For 9 crystals that contain hafnium we computed the mean nearest-neighbour distances with r2SCAN in GPAW 26.7.0, and the results are collected in the table. The mean atomic mass in the table is not a result of the calculations but follows directly from the formula.

| crystal | structure | mean atomic mass (u) | mean nearest-neighbour distance (Å) |
|---|---|---|---|
| HfTaZnPt | P4mm | 155 | 2.8095 |
| HfRh | CsCl type | 141 | 2.8241 |
| HfSi | Cmmm | 103 | 2.7071 |
| HfN | NiAs type | 96 | 2.2988 |
| HfNi2PtSi4 | Pm | 75 | 2.3593 |
| SrHf2PbO6 | P4/mmm | 75 | 2.2306 |
| HfNb5N6 | R32 | 61 | 2.2021 |
| HfSnO4 | P4/mmm | 60 | 2.1922 |
| HfGe2SnO8 | P2 | 48 | 1.9161 |

Crystals with a higher mean atomic mass tend to have a larger mean nearest-neighbour distance as well, though this is not a strict rule. The tendency does not hold for HfTaZnPt and HfRh. The mean atomic mass of HfTaZnPt is higher, 155 u compared with 141 u, but its mean nearest-neighbour distance, 2.8095 Å, is smaller than that of HfRh, 2.8241 Å. Sorted from the largest mean nearest-neighbour distance to the smallest mean nearest-neighbour distance, the list starts with HfRh at 2.8241 Å and ends with HfGe2SnO8 at 1.9161 Å.